# Exercise: comparing band gap and ionisation energy across films that contain nitrogen

Here we look at 11 films that contain nitrogen. Their band gap and ionisation energy were calculated with RPBE, using SIESTA, and are collected in the table. The crystal structures used here had been relaxed beforehand with PBE.

```
crystal          crystal structure    film  band gap (eV)  ionisation energy (eV)
SiGeN2O(010)                    Cm   6.0 Å           1.79                    6.26
YSc2N3(010)                   C2/m   9.9 Å           0.64                    2.36
InN(10-10)                wurtzite   6.2 Å           0.82                    5.00
Ba3SbN(11-20)             P6_3/mmc  11.4 Å           0.69                    1.24
AlGaPN(11-20)                 P3m1   8.9 Å           0.70                    4.94
Ge2N2O(010)                 Cmc2_1   5.8 Å           1.50                    6.19
Si2N2O(110)                 Cmc2_1  14.2 Å           3.69                    6.58
GeSnN2(010)                   Ima2   7.8 Å           1.15                    4.41
ZnSiN2(11-20)                 P3m1   6.2 Å           1.39                    5.13
Sc2AlN3(001)                I4/mmm   6.5 Å           0.80                    2.62
ScAl3Ga2N6(010)               C2/m  13.4 Å           0.50                    4.70
```

In this set, no crystal has a band gap above that of Si2N2O(110) (3.69 eV), and none has one below that of ScAl3Ga2N6(010) (0.50 eV). As a rule, the band gap and the ionisation energy rise together here, although the rule need not hold for every pair. Check Ba3SbN(11-20) and ScAl3Ga2N6(010) for yourself. Ba3SbN(11-20) has the larger band gap (0.69 eV, against 0.50 eV for ScAl3Ga2N6(010)), yet its ionisation energy (1.24 eV) is lower than that of ScAl3Ga2N6(010) (4.70 eV). The 3 crystals that contain oxygen have a mean band gap of 2.33 eV. The others have a mean of 0.84 eV. With band gaps of 0.69 eV and 0.70 eV, Ba3SbN(11-20) and AlGaPN(11-20) are close in band gap, but their ionisation energies (1.24 eV and 4.94 eV) are not.